Results for crystals of space group C2/m, density and band gap

I calculated the density and band gap of 11 crystals of space group C2/m with HSE06 in the unnamed plane-wave code. The results are in the table.

| crystal | density (g/cm³) | band gap (eV) |
|---|---|---|
| IrGe | 13.879 | 0.0 |
| GdGa3O6 | 6.119 | 4.4 |
| PdPt3Si8 | 8.061 | 0.0 |
| In2O3 | 7.009 | 2.5 |
| RuGe | 9.613 | 0.0 |
| TaAg5 | 11.416 | 0.0 |
| FeRu5Sn6 | 9.107 | 0.0 |
| TiTa4Mo | 13.755 | 0.0 |
| SnO2 | 5.987 | 3.0 |
| Ca3Nb2O8 | 3.769 | 5.8 |
| ZrO2 | 4.633 | 6.1 |

The band gap and the density mostly run opposite: where the band gap is larger, the density tends to be lower. GdGa3O6 and SnO2 go against this. The band gap of GdGa3O6 is larger (4.4 eV against 3.0 eV), but its density is higher (6.119 g/cm³ against 5.987 g/cm³). IrGe has the highest density in the table (13.879 g/cm³). The lowest density belongs to Ca3Nb2O8 (3.769 g/cm³).